## Crystals of space group I4/mmm and their density and maximum zone-centre phonon frequency without LO shift

Listed here are 11 crystals of space group I4/mmm together with their density and maximum zone-centre phonon frequency without LO shift. The calculations used SevenNet-l3i5 as implemented in SevenNet 0.13.0. Mean atomic masses come straight from the formulas, not from the calculations.

```
crystal     mean atomic mass (u)  density (g/cm³)  max. phonon at Γ, no LO shift (cm⁻¹)
CsO2                        55.0             3.73                                1108.9
Ti2Pb3O7                    69.1             8.38                                 602.1
BaTiSb2                    107.2             5.69                                 234.3
Co2Cu                       60.5             8.81                                 284.6
La4Pd3O10                   60.9             7.24                                 549.7
Li2Nb2PbO7                  43.2             5.79                                 765.9
Mg2InPO2                    37.7             4.21                                 524.3
CoCu2                       62.0             8.87                                 307.9
Na2BeO2                     17.4             2.20                                1479.1
TaGe2                      108.7            10.84                                 212.3
FeNi2                       57.7             8.43                                 301.7
```

Maximum zone-centre phonon frequency without LO shift ranges from 212.3 cm⁻¹ for TaGe2 up to 1479.1 cm⁻¹ for Na2BeO2. On the whole, mean atomic mass runs against maximum zone-centre phonon frequency without LO shift: where the maximum zone-centre phonon frequency without LO shift is higher, the mean atomic mass tends to be lower. Ti2Pb3O7 and FeNi2 go against this: Ti2Pb3O7 has the higher maximum zone-centre phonon frequency without LO shift of the two (602.1 cm⁻¹ against 301.7 cm⁻¹), yet its mean atomic mass is higher, 69.1 u against 57.7 u. Another case runs against the tendency. The maximum zone-centre phonon frequency without LO shift of CsO2 (1108.9 cm⁻¹) is higher than that of Mg2InPO2 (524.3 cm⁻¹), whereas the mean atomic mass of CsO2 (55.0 u) is higher than the mean atomic mass of Mg2InPO2 (37.7 u). Averaged over the 6 crystals that contain oxygen, the maximum zone-centre phonon frequency without LO shift is 838.3 cm⁻¹. The remaining crystals average 268.2 cm⁻¹.